**Density, volume per atom and formation energy in crystals of space group Pmm2**

Here are 7 crystals of space group Pmm2, each with its density, volume per atom and formation energy as calculated by PET-OMat-S+D3(BJ). The calculations were run in UPET 0.3.1.

| crystal | density (g/cm³) | volume per atom (Å³) | formation energy (eV/atom) |
|---|---|---|---|
| Hg8Te7Se | 7.8 | 34.47 | −0.092 |
| ZnPbTeSe | 6.8 | 29.33 | −0.305 |
| Cd8Te7Se | 5.7 | 33.91 | −0.373 |
| Zn8Te7Se | 5.6 | 27.48 | −0.414 |
| ZnCd3Se4 | 5.5 | 27.06 | −0.569 |
| WMo3S8 | 5.7 | 17.53 | −0.997 |
| Ti2BrN2Cl | 3.8 | 17.24 | −1.636 |

Crystals with a higher formation energy tend to have a higher density as well. One exception is Zn8Te7Se. Its formation energy of −0.414 eV/atom is higher than the −0.997 eV/atom of WMo3S8, but its density, at 5.6 g/cm³, is lower than that of WMo3S8, at 5.7 g/cm³.

Of all the crystals in the table, Hg8Te7Se has the highest density, at 7.8 g/cm³, and Ti2BrN2Cl has the lowest, at 3.8 g/cm³. The 4 crystals that contain tellurium have a mean density of 6.5 g/cm³, while the rest average 5.0 g/cm³.